### Mean nearest-neighbour distance and surface energy of films with (100) faces that contain antimony

Below are mean nearest-neighbour distance and surface energy of 10 films with (100) faces that contain antimony. All values were calculated with PBEsol in the unnamed plane-wave code.

\begin{tabular}{lrrrr}
\hline
crystal & crystal structure & film & mean nearest-neighbour distance (Å) & surface energy (J/m²) \\
\hline
Zr2Sb(100) & I4/mmm & 6.1 Å & 2.8798 & 1.693 \\
ThSb2(100) & P4/nmm & 6.5 Å & 3.0888 & 1.186 \\
LaAgSb2(100) & P4/nmm & 8.8 Å & 2.8884 & 0.984 \\
InNiPdSb(100) & Pmn2\_1 & 3.6 Å & 2.4655 & 0.974 \\
Al3Ga2Sb5(100) & C2 & 4.8 Å & 2.7698 & 0.866 \\
Al4GaSb5(100) & Imm2 & 6.5 Å & 2.6563 & 0.644 \\
La2SbTe3(100) & P4/nmm & 4.4 Å & 3.0802 & 0.627 \\
Ga5Sb3As2(100) & Imm2 & 6.3 Å & 2.5263 & 0.617 \\
Cu3SbSe4(100) & I-42m & 5.6 Å & 2.3902 & 0.542 \\
Ga3Sb2N(100) & I-4m2 & 5.8 Å & 2.3014 & 0.418 \\
\hline
\end{tabular}

Of all entries, ThSb2(100) has the largest mean nearest-neighbour distance, 3.0888 Å, and Ga3Sb2N(100) the smallest mean nearest-neighbour distance, 2.3014 Å. On the whole, surface energy follows mean nearest-neighbour distance: the larger the mean nearest-neighbour distance, the higher the surface energy, with exceptions. Compare La2SbTe3(100) and InNiPdSb(100). La2SbTe3(100) has a larger mean nearest-neighbour distance (3.0802 Å vs 2.4655 Å), but its surface energy is lower: 0.627 J/m² vs 0.974 J/m². Zr2Sb(100) and LaAgSb2(100) have nearly equal mean nearest-neighbour distance (2.8798 Å, 2.8884 Å) but clearly different surface energy (1.693 J/m², 0.984 J/m²).